The table lists the elastic constant C11 and shear modulus of 17 crystals that contain silver. All values were calculated with SevenNet-0 in SevenNet 0.13.0.

```
crystal,structure,C11 (GPa),shear modulus (GPa)
Tl2AgAuO4,P-6m2,104.98,16.2
Co3Ag5Ru2,P-6m2,244.45,37.4
TaNbAg2O6,R-3,248.37,53.5
Ba2InAgO4,P4/mmm,126.18,23.1
Co2NiAg,P4mm,225.54,37.6
Ag6AuPd,P4/mmm,116.32,17.8
AlCuAg,P3m1,122.53,20.6
YTlAgAuO4,P-6m2,124.15,19.5
MgAg2SiS4,I-4,67.26,13.6
Cd4Ag5,I4/mmm,90.34,13.1
GdAg,CsCl type,77.32,13.5
Al3CuAg,P3m1,112.81,8.1
InAg3O2,R-3m,60.77,4.4
LiAgF2,P4/mmm,60.63,10.2
Ag2SiF6,Fm-3m,32.37,5.9
ZnAg2GeS4,I-42m,63.66,15.9
Ti2CuAg,P3m1,112.07,17.1
```

The shear modulus and the elastic constant C11 tend to rise together. This holds for most, though not necessarily all, entries. ZnAg2GeS4 and Al3CuAg go against this tendency. ZnAg2GeS4 has the higher shear modulus, 15.9 GPa against 8.1 GPa. Yet its elastic constant C11 is lower, 63.66 GPa against 112.81 GPa.